## Table of density of states near the Fermi level and distance to the site's neighbours for point defects in crystals that contain lead

With r2SCAN in VASP 6.6.1, the density of states near the Fermi level and distance to the site's neighbours were calculated for 8 point defects in crystals that contain lead, and the table collects the results.

| crystal | crystal structure | defect | DOS within 0.4 eV of the Fermi level (states/eV per atom) | mean distance to neighbours (Å) |
|---|---|---|---|---|
| Ag5Pb2O6 | P-31m | 25% Al | 0.065 | 1.968 |
| TaPbS2 | P6_3/mmc | 25% O | 0.301 | 2.213 |
| SrNb2PbO6 | P4/mmm | P-doped, cell of 30 atoms | 0.284 | 2.330 |
| GePb3C2 | P3m1 | 25% B | 0.218 | 2.360 |
| GePb2C | R3m | 14.3% N | 0.289 | 2.423 |
| SiGe2Pb | Pmm2 | Sb-doped, cell of 32 atoms | 0.138 | 2.648 |
| GeSnPb2 | R3m | 25% Sb | 0.229 | 2.987 |
| Mg2Pb | antifluorite | In-doped, cell of 24 atoms | 0.137 | 3.036 |

No evident pattern links the distance to the site's neighbours to the density of states near the Fermi level among these crystals. In the table, the largest distance to the site's neighbours belongs to In-doped Mg2Pb (3.036 Å) and the smallest distance to the site's neighbours to Ag5Pb2O6 with 25% Al (1.968 Å).